# Crystals that contain silicon: calculated Poisson's ratio and elastic constant C44

For 13 crystals that contain silicon I calculated the Poisson's ratio and elastic constant C44 with PET-OMat-S, running the calculations in UPET. The results are in the table that follows.

| crystal | structure | Poisson's ratio | C44 (GPa) |
|---|---|---|---|
| Ru3Si2 | P-6m2 | 0.467 | 0.67 |
| V2NiPdSi2 | R3m | 0.436 | 9.10 |
| NbAlSiC | P-3m1 | 0.392 | 4.22 |
| NbSiC2 | P-4m2 | 0.390 | 31.30 |
| Pd4SiGe | P4/mmm | 0.368 | 46.37 |
| TiTaSi2 | P4/mmm | 0.362 | 11.97 |
| CoPd3Si2Ge2 | P4mm | 0.340 | 65.30 |
| Ni6SiS2 | I4mm | 0.320 | 68.40 |
| ZrRu2Si2 | I4/mmm | 0.316 | 68.49 |
| Co3W3SiGe2 | P-62m | 0.300 | 125.06 |
| TiMoSi2 | P-6m2 | 0.289 | 145.65 |
| SiGe | P6_3mc | 0.204 | 47.77 |
| W2MoSi6 | I4/mmm | 0.196 | 168.21 |

Of all the crystals here, W2MoSi6 has the highest elastic constant C44 (168.21 GPa), while Ru3Si2 has the lowest (0.67 GPa). As a tendency, the elastic constant C44 falls as the Poisson's ratio rises in this table. ZrRu2Si2 and SiGe go against this: with 0.316 against 0.204, ZrRu2Si2 has the higher Poisson's ratio, while its elastic constant C44 (68.49 GPa) is higher than that of SiGe (47.77 GPa).